For 12 crystals that contain iodine, the table gives the minimum optical phonon frequency, maximum zone-centre phonon frequency without LO shift, mean nearest-neighbour distance and density, all calculated in UPET at the PET-MAD-S 1.6+D3(BJ) level.

```json
[
  {"crystal": "HgH4C3I2N (P-1)", "min. optical phonon at Γ (cm⁻¹)": 19.9, "max. phonon at Γ, no LO shift (cm⁻¹)": 3146, "mean nearest-neighbour distance (Å)": 1.5578, "density (g/cm³)": 4.3},
  {"crystal": "MgZnAsI (P3m1)", "min. optical phonon at Γ (cm⁻¹)": 31.9, "max. phonon at Γ, no LO shift (cm⁻¹)": 365, "mean nearest-neighbour distance (Å)": 2.5417, "density (g/cm³)": 4.3},
  {"crystal": "ZnCdAsI (P3m1)", "min. optical phonon at Γ (cm⁻¹)": 30.6, "max. phonon at Γ, no LO shift (cm⁻¹)": 256, "mean nearest-neighbour distance (Å)": 2.5783, "density (g/cm³)": 5.5},
  {"crystal": "MgScSe2I (I-4m2)", "min. optical phonon at Γ (cm⁻¹)": 40.5, "max. phonon at Γ, no LO shift (cm⁻¹)": 295, "mean nearest-neighbour distance (Å)": 2.6564, "density (g/cm³)": 4.1},
  {"crystal": "MgIBr (P3m1)", "min. optical phonon at Γ (cm⁻¹)": 81.1, "max. phonon at Γ, no LO shift (cm⁻¹)": 278, "mean nearest-neighbour distance (Å)": 2.7706, "density (g/cm³)": 4.3},
  {"crystal": "SrCaI2F2 (R-3m)", "min. optical phonon at Γ (cm⁻¹)": 17.6, "max. phonon at Γ, no LO shift (cm⁻¹)": 268, "mean nearest-neighbour distance (Å)": 2.7847, "density (g/cm³)": 4.2},
  {"crystal": "AsTeI (P3m1)", "min. optical phonon at Γ (cm⁻¹)": 68.4, "max. phonon at Γ, no LO shift (cm⁻¹)": 215, "mean nearest-neighbour distance (Å)": 2.8773, "density (g/cm³)": 5.7},
  {"crystal": "Rb2PtI6 (Fm-3m)", "min. optical phonon at Γ (cm⁻¹)": 12.3, "max. phonon at Γ, no LO shift (cm⁻¹)": 186, "mean nearest-neighbour distance (Å)": 2.9688, "density (g/cm³)": 5.4},
  {"crystal": "Cs2PdI6 (Fm-3m)", "min. optical phonon at Γ (cm⁻¹)": 35.8, "max. phonon at Γ, no LO shift (cm⁻¹)": 202, "mean nearest-neighbour distance (Å)": 2.9870, "density (g/cm³)": 5.3},
  {"crystal": "CdHgI4 (C2/m)", "min. optical phonon at Γ (cm⁻¹)": 31.7, "max. phonon at Γ, no LO shift (cm⁻¹)": 130, "mean nearest-neighbour distance (Å)": 3.0032, "density (g/cm³)": 6.3},
  {"crystal": "BiSbI6 (P312)", "min. optical phonon at Γ (cm⁻¹)": 31.4, "max. phonon at Γ, no LO shift (cm⁻¹)": 154, "mean nearest-neighbour distance (Å)": 3.0394, "density (g/cm³)": 5.4},
  {"crystal": "Cs2SnI6 (Fm-3m)", "min. optical phonon at Γ (cm⁻¹)": 12.0, "max. phonon at Γ, no LO shift (cm⁻¹)": 161, "mean nearest-neighbour distance (Å)": 3.1444, "density (g/cm³)": 4.9}
]
```

At 6.3 g/cm³, the density of CdHgI4 is the highest density here. The lowest density is that of MgScSe2I, at 4.1 g/cm³. The density and the maximum zone-centre phonon frequency without LO shift mostly move in opposite directions, so a higher density usually means a lower maximum zone-centre phonon frequency without LO shift. Not every pair fits. The density of ZnCdAsI is higher than that of Cs2SnI6 (5.5 g/cm³ against 4.9 g/cm³), and still the maximum zone-centre phonon frequency without LO shift of ZnCdAsI is higher (256 cm⁻¹ against 161 cm⁻¹). A further case is AsTeI compared with BiSbI6. With 5.7 g/cm³ against 5.4 g/cm³, the density of AsTeI is higher, yet its maximum zone-centre phonon frequency without LO shift is higher: 215 cm⁻¹ for AsTeI and 154 cm⁻¹ for BiSbI6. The mean density is 4.2 g/cm³ across the 3 crystals that contain magnesium, compared with 5.2 g/cm³ across the others.